### Films that contain silicon: work function and density of states near the Fermi level

Work function and density of states near the Fermi level were calculated for 9 films that contain silicon with rVV10 in Quantum ESPRESSO 7.5 and are collected below. Relaxation was done separately, with PBEsol.

| crystal | crystal structure | film | work function (eV) | DOS within 0.2 eV of the Fermi level (states/eV per atom) |
|---|---|---|---|---|
| TiSi(100) | Pnma | 9.7 Å | 3.247 | 0.58 |
| CaSi(001) | Cmcm | 13.5 Å | 3.442 | 0.23 |
| ZrSi(010) | Pnma | 3.8 Å | 3.993 | 0.63 |
| LaRhSi3(100) | I4mm | 12.7 Å | 4.047 | 0.37 |
| LaIrSi3(100) | I4mm | 8.5 Å | 4.202 | 0.48 |
| HfTiSi4(110) | F222 | 8.4 Å | 4.343 | 0.61 |
| W3Mo2Si10(100) | C2/m | 8.3 Å | 4.621 | 0.46 |
| IrSi(001) | Pnma | 12.5 Å | 4.952 | 0.47 |
| Ru2SiGe(110) | P4/mmm | 8.3 Å | 4.998 | 0.46 |

Range of density of states near the Fermi level: from 0.23 states/eV per atom for CaSi(001) to 0.63 states/eV per atom for ZrSi(010). Checked density of states near the Fermi level against work function: no clear connection in these data.